**Calculated band gap, surface energy and electron affinity: films with (11-20) faces**

What the table holds is the band gap, surface energy and electron affinity of 8 films with (11-20) faces, and every value comes from a PBEsol calculation run in GPAW.

```
crystal,crystal structure,film,band gap (eV),surface energy (J/m²),electron affinity (eV)
InAuSe2(11-20),R3m,4.3 Å,1.8,0.109,3.84
Mg2PCl(11-20),P-6m2,9.0 Å,1.8,0.196,3.28
InTlS2(11-20),P6_3/mmc,3.8 Å,2.0,0.236,3.73
In3AsPN(11-20),P3m1,4.0 Å,1.5,0.397,3.84
KZnP(11-20),P6_3/mmc,8.1 Å,1.4,0.595,2.42
CaLiGaAs2(11-20),P3m1,4.2 Å,1.4,0.604,3.00
CuH(11-20),wurtzite,4.2 Å,0.8,0.719,3.86
YCuSO(11-20),R3m,7.6 Å,1.7,0.982,2.45
```

Nothing in the table has a surface energy above that of YCuSO(11-20), 0.982 J/m², or below that of InAuSe2(11-20), 0.109 J/m². There's a trend here: go to a higher surface energy and the band gap tends to be smaller. Not every pair fits. With 0.982 J/m², YCuSO(11-20) has a higher surface energy than KZnP(11-20) (0.595 J/m²), and still its band gap of 1.7 eV is larger than that of KZnP(11-20), 1.4 eV. Here's one grouping: 3 crystals that contain indium, with a mean surface energy of 0.247 J/m², and the others, with a mean of 0.619 J/m².